## Substitution energy, change in volume per atom and distance to the site's neighbours of barium-doped crystals

Calculations with PBE, performed in CP2K, provide the substitution energy, change in volume per atom and distance to the site's neighbours of the 6 barium-doped crystals tabulated below.

| crystal | crystal structure | defect | substitution energy (eV) | change in volume (%) | mean distance to neighbours (Å) |
|---|---|---|---|---|---|
| Sr4Sn2BiSbP4 | I4mm | Ba-doped, cell of 24 atoms | 0.05 | 1.545 | 3.2764 |
| SrPd2As2 | I4/mmm | Ba-doped, cell of 25 atoms | 0.09 | 1.430 | 3.4564 |
| CsK3Cl4 | C2/m | Ba-doped, cell of 32 atoms | 0.74 | 1.297 | 3.1549 |
| SrTiO3 | cubic perovskite | Ba-doped, cell of 40 atoms | 0.40 | 0.911 | 2.8367 |
| Sr2TiTaO6 | P4/mmm | Ba-doped, cell of 40 atoms | 0.24 | 0.777 | 2.8752 |
| Sr2PH | P3m1 | Ba-doped, cell of 36 atoms | -0.12 | 0.703 | 3.1256 |

In general, the distance to the site's neighbours is larger where the change in volume per atom is larger. Against this tendency, Ba-doped SrTiO3 has a larger change in volume per atom than Ba-doped Sr2PH (0.911 % and 0.703 %) but a smaller distance to the site's neighbours (2.8367 Å and 3.1256 Å). The largest distance to the site's neighbours in the table belongs to Ba-doped SrPd2As2 (3.4564 Å), whereas the smallest distance to the site's neighbours is found for Ba-doped SrTiO3 (2.8367 Å). Defect energies here refer to neutral defects, with the pure elements as the source and sink of exchanged atoms.